For 6 crystals of space group P2_13 that contain germanium, the formation energy, mean nearest-neighbour distance and density were calculated with PET-MAD-S 1.6 in UPET and collected in the table below. The mean atomic mass was not a calculated result. It followed directly from the chemical formula.

| crystal | formation energy (eV/atom) | mean atomic mass (u) | mean nearest-neighbour distance (Å) | density (g/cm³) |
|---|---|---|---|---|
| MoGe | -0.0860 | 84.3 | 2.5142 | 9.1 |
| RuGe | -0.2650 | 86.8 | 2.4319 | 10.0 |
| WGe | 0.1476 | 128.2 | 2.5056 | 13.9 |
| OsGe | 0.1105 | 131.4 | 2.4024 | 14.7 |
| PtGe | -0.2631 | 133.9 | 2.5509 | 13.5 |
| BaPtGe | -1.0326 | 135.0 | 2.7057 | 8.5 |

- BaPtGe showed the largest mean nearest-neighbour distance in the table (2.7057 Å), while the smallest mean nearest-neighbour distance, 2.4024 Å, was found for OsGe.
- The crystals with the larger mean nearest-neighbour distance generally had the lower density.
- The tendency did not hold for WGe and RuGe. With a larger mean nearest-neighbour distance (2.5056 Å against 2.4319 Å), WGe nevertheless had the higher density of the two (13.9 g/cm³ against 10.0 g/cm³).
- The mean nearest-neighbour distance was almost equal for MoGe (2.5142 Å) and WGe (2.5056 Å), whereas the density was distinctly different (9.1 g/cm³ and 13.9 g/cm³).